## Crystals of space group P-6m2: maximum zone-centre phonon frequency without LO shift, elastic constant C12, effective hole mass and elastic constant C11

This entry covers 7 crystals of space group P-6m2. Their maximum zone-centre phonon frequency without LO shift, elastic constant C12, effective hole mass and elastic constant C11 were calculated with rev-vdW-DF2, using VASP 6.6.1.

```
crystal,"max. phonon at Γ, no LO shift (cm⁻¹)",C12 (GPa),hole mass (mₑ),C11 (GPa)
MoTeSe,330,35.8,0.983,151.37
WMoSe4,343,39.9,0.944,184.00
WMoSe2S2,417,47.1,0.808,209.14
WMoS4,460,54.8,0.730,233.60
WMoO4,716,173.1,0.495,500.71
SiSnC2,885,171.5,0.593,356.36
B2PN,1317,230.0,0.117,436.73
```

The highest maximum zone-centre phonon frequency without LO shift here is 1317 cm⁻¹, for B2PN. The lowest is 330 cm⁻¹, for MoTeSe. Sorting by elastic constant C12 roughly sorts by maximum zone-centre phonon frequency without LO shift in the same direction. The match is not exact.

WMoO4 and SiSnC2 do not fit the tendency. The elastic constant C12 is 173.1 GPa for WMoO4 and 171.5 GPa for SiSnC2. The maximum zone-centre phonon frequency without LO shift is 716 cm⁻¹ for WMoO4 and 885 cm⁻¹ for SiSnC2, so the maximum zone-centre phonon frequency without LO shift of WMoO4 is lower. The 3 crystals that contain selenium have a mean maximum zone-centre phonon frequency without LO shift of 363 cm⁻¹. The others have a mean of 844 cm⁻¹. WMoO4 716 cm⁻¹, WMoS4 460 cm⁻¹, WMoSe4 343 cm⁻¹: one element is replaced by the one below it in the same group. The maximum zone-centre phonon frequency without LO shift goes down every time.